## The mean nearest-neighbour distance, density and band gap of crystals that contain magnesium

This table brings together 14 crystals that contain magnesium and reports their mean nearest-neighbour distance, density and band gap, which we compute with LDA in CP2K. Unlike the other columns, the mean atomic mass needs no calculation, since the formula fixes it.

```
crystal              mean atomic mass (u)  mean nearest-neighbour distance (Å)  density (g/cm³)  band gap (eV)
Y2MgGe2 (P4/mbm)                       69                               2.7153              5.5            0.0
Mg3Bi2 (Pn-3m)                         98                               2.9236              5.3            0.0
MgCd3Se4 (P-43m)                       85                               2.5850              5.2            0.8
KMgBi (P4/nmm)                         91                               3.1740              4.7            0.5
MgSe2 (Pa-3)                           61                               2.4881              4.6            1.5
Mg2SbSe2 (P6_3/mmc)                    66                               2.6599              4.5            0.0
Mg3PbO4 (I4mm)                         43                               2.0215              4.4            2.4
MgZn3SeS3 (P3m1)                       49                               2.3331              4.0            1.5
MgSe (zinc blende)                     52                               2.5627              3.3            2.3
Mg5TeS4 (I4/m)                         38                               2.5376              3.3            1.8
KYMgN2 (P-4m2)                         36                               2.3771              2.9            1.1
MgCN2 (R-3m)                           16                               1.4642              2.5            3.7
Mg5Al3 (C2)                            25                               2.9578              2.1            0.0
MgH2 (rutile)                           9                               1.8810              1.5            2.8
```

A larger band gap usually goes with a smaller mean nearest-neighbour distance, although the trend is not strict. MgSe and KYMgN2 run against this trend: MgSe has the larger band gap (2.3 eV against 1.1 eV), yet its mean nearest-neighbour distance is larger, 2.5627 Å against 2.3771 Å. KMgBi has the largest mean nearest-neighbour distance in the table, 3.1740 Å, and MgCN2 the smallest, 1.4642 Å.